## Films with (110) faces compared by mean nearest-neighbour distance and surface energy

The table lists the mean nearest-neighbour distance and surface energy of 10 films with (110) faces, all calculated with MACE-MPA-0 in MACE.

| crystal | crystal structure | film | mean nearest-neighbour distance (Å) | surface energy (J/m²) |
|---|---|---|---|---|
| NaTl(110) | CsCl type | 8.1 Å | 3.299 | 0.294 |
| FePd(110) | P4/mmm | 9.6 Å | 2.641 | 1.730 |
| TiRu(110) | CsCl type | 13.1 Å | 2.624 | 2.384 |
| Ni3Sn4(110) | C2/m | 7.8 Å | 2.575 | 0.994 |
| FeRu(110) | CsCl type | 4.2 Å | 2.480 | 2.041 |
| Al2CoNi(110) | P4/mmm | 4.1 Å | 2.466 | 1.911 |
| FeCo(110) | CsCl type | 16.1 Å | 2.448 | 2.431 |
| VMn(110) | CsCl type | 10.2 Å | 2.443 | 2.659 |
| Co3IrRu(110) | I4mm | 3.7 Å | 2.407 | 2.566 |
| Fe3CoB2(110) | Fmm2 | 3.6 Å | 2.009 | 2.678 |

The mean nearest-neighbour distance ranges from 2.009 Å for Fe3CoB2(110) up to 3.299 Å for NaTl(110). Crystals with a higher surface energy tend to have a smaller mean nearest-neighbour distance. TiRu(110) and Al2CoNi(110) provide a counterexample. The surface energy of TiRu(110) is higher (2.384 J/m² against 1.911 J/m²), but the mean nearest-neighbour distance of TiRu(110) is larger (2.624 Å against 2.466 Å).